In the table, 12 crystals of space group P6_3/mmc appear with their density, mean nearest-neighbour distance and band gap. Each value was calculated with vdW-DF3-opt2 in Quantum ESPRESSO 7.5.

| crystal | density (g/cm³) | mean nearest-neighbour distance (Å) | band gap (eV) |
|---|---|---|---|
| BN | 2.324 | 1.45 | 4.10 |
| Ti2Al | 4.180 | 2.66 | 0.00 |
| GaInS3 | 4.364 | 2.46 | 0.00 |
| MoS2 | 4.986 | 2.41 | 0.82 |
| ScAgO2 | 5.566 | 2.09 | 2.18 |
| GaInSe3 | 5.604 | 2.60 | 0.00 |
| AlAgO2 | 6.194 | 1.98 | 1.50 |
| Ti2In | 6.432 | 2.76 | 0.00 |
| GaInO3 | 6.607 | 2.00 | 1.40 |
| InAgO2 | 7.103 | 2.11 | 0.29 |
| WS2 | 7.684 | 2.42 | 0.92 |
| W2N3 | 12.177 | 2.06 | 0.00 |

At one end of the range stood Ti2In, with a mean nearest-neighbour distance of 2.76 Å, the largest mean nearest-neighbour distance in the table. At the other end stood BN, with 1.45 Å. The table showed a tendency for the mean nearest-neighbour distance to be smaller in crystals whose band gap was larger.

One exception was WS2. Its band gap of 0.92 eV was larger than the 0.00 eV of W2N3, but its mean nearest-neighbour distance of 2.42 Å was larger than the 2.06 Å of W2N3. The comparison of ScAgO2 and GaInO3 gave a further exception. For ScAgO2 the band gap came out larger, at 2.18 eV against 1.40 eV, and the mean nearest-neighbour distance came out larger, at 2.09 Å against 2.00 Å. With only one element exchanged for its heavier group partner at each step, the mean nearest-neighbour distance went up every time: GaInO3 2.00 Å, GaInS3 2.46 Å, GaInSe3 2.60 Å.